**Computed formation energy and minimum direct gap for crystals that contain silicon**

We calculated the formation energy and minimum direct gap of 20 crystals that contain silicon with r2SCAN in the unnamed code. The results are collected in the table. Only the chemical formula is needed for the mean atomic mass, so it is not a result of the calculations.

| crystal | formation energy (eV/atom) | mean atomic mass (u) | minimum direct gap (eV) |
|---|---|---|---|
| SiF3 (Fm-3m) | -2.71 | 21 | 5.0 |
| MgSiO3 (Imm2) | -2.81 | 20 | 5.6 |
| Si13Ge (R3) | 0.00 | 31 | 1.7 |
| HfSiN2O (P2_1) | -1.99 | 50 | 4.2 |
| HfSiO4 (P2) | -3.23 | 45 | 5.3 |
| HfSiS4 (I4_1/amd) | -1.18 | 56 | 2.2 |
| SiO2 (P4_12_12) | -3.01 | 20 | 6.3 |
| Si2GeSnO8 (P1) | -2.30 | 31 | 3.9 |
| SiGe3 (P-6m2) | 0.03 | 61 | 0.4 |
| SiO2 (P6_522) | -3.00 | 20 | 6.5 |
| Si4SnC5 (I-4m2) | -0.07 | 29 | 1.6 |
| HfSiGe2O8 (Cmm2) | -2.45 | 40 | 3.1 |
| ZrSiO4 (F-43m) | -3.20 | 31 | 5.4 |
| Si3GeO8 (Immm) | -2.59 | 24 | 4.9 |
| Rb2SiI5Br (I4mm) | -1.12 | 101 | 0.5 |
| Si7SnC8 (P3m1) | -0.14 | 26 | 2.9 |
| HfZn4SiO8 (I-4) | -2.28 | 43 | 3.1 |
| Si4GePbN8 (Pm) | -0.59 | 36 | 2.1 |
| La2SiGeO7 (Cm) | -3.09 | 45 | 4.9 |
| La2Ag2Si3O10 (I4/mmm) | -2.59 | 43 | 2.0 |

The largest minimum direct gap belongs to SiO2 (P6_522) (6.5 eV). The smallest belongs to SiGe3 (0.4 eV). The minimum direct gap and the formation energy tend to run in opposite directions: a larger minimum direct gap usually comes with a lower formation energy. HfSiN2O and La2Ag2Si3O10 run against this tendency. The minimum direct gap is 4.2 eV for HfSiN2O and 2.0 eV for La2Ag2Si3O10, but the formation energy of HfSiN2O, -1.99 eV/atom, is higher than that of La2Ag2Si3O10, -2.59 eV/atom. Another case is SiO2 (P6_522), whose minimum direct gap (6.5 eV) is larger than that of HfSiO4 (5.3 eV), while its formation energy (-3.00 eV/atom) is higher than that of HfSiO4 (-3.23 eV/atom). A mean minimum direct gap of 4.6 eV is found for the 12 crystals that contain oxygen, against 2.0 eV for the remaining ones.